We calculate the mean nearest-neighbour distance and band gap of 9 crystals of space group I-4 with r2SCAN in the unnamed plane-wave code, and the table below gives the results.

| crystal | mean nearest-neighbour distance (Å) | band gap (eV) |
|---|---|---|
| CdCuAgSnSe4 | 2.49 | 0.00 |
| GaInCu2Se4 | 2.44 | 0.31 |
| Mg2GeSnP4 | 2.41 | 1.88 |
| LiAgB2Se4 | 2.21 | 2.28 |
| LiAgB2S4 | 2.08 | 2.37 |
| SrCaTiPtO6 | 2.06 | 1.33 |
| YV2InO8 | 1.82 | 2.49 |
| TaVAl2O8 | 1.79 | 2.35 |
| LiAgB2O4 | 1.68 | 3.19 |

LiAgB2O4 gives the smallest mean nearest-neighbour distance we find in this table, 1.68 Å, while CdCuAgSnSe4 gives the largest mean nearest-neighbour distance, 2.49 Å. Sorting the rows by band gap shows that the mean nearest-neighbour distance mostly drops along the way, so a larger band gap tends to mean a smaller mean nearest-neighbour distance. LiAgB2Se4 and SrCaTiPtO6 go against this tendency: LiAgB2Se4 has the larger band gap (2.28 eV against 1.33 eV), yet its mean nearest-neighbour distance is larger, 2.21 Å against 2.06 Å. Down the group, the mean nearest-neighbour distance grows step by step: LiAgB2O4 1.68 Å, LiAgB2S4 2.08 Å, LiAgB2Se4 2.21 Å.